### Crystals of space group Cmmm that contain oxygen, with lattice parameter c, mean nearest-neighbour distance and band gap

We calculated the lattice parameter c, mean nearest-neighbour distance and band gap of 6 crystals of space group Cmmm that contain oxygen with rev-vdW-DF2, using VASP 6.6.1. The table collects the results.

| crystal | c (Å) | mean nearest-neighbour distance (Å) | band gap (eV) |
|---|---|---|---|
| SiCO4 | 2.44 | 1.64 | 2.1 |
| NbBO4 | 3.59 | 1.61 | 0.9 |
| VBO4 | 2.55 | 1.73 | 0.2 |
| W2O5 | 3.81 | 1.91 | 0.0 |
| NbWO4 | 2.80 | 2.00 | 0.0 |
| PdWO4 | 2.99 | 1.95 | 0.0 |

Crystals with a larger band gap mostly have a smaller mean nearest-neighbour distance. Compare SiCO4 and NbBO4. The band gap of SiCO4 is larger, 2.1 eV against 0.9 eV, but its mean nearest-neighbour distance is larger: 1.64 Å against 1.61 Å. The mean nearest-neighbour distance ranges from 1.61 Å for NbBO4 up to 2.00 Å for NbWO4.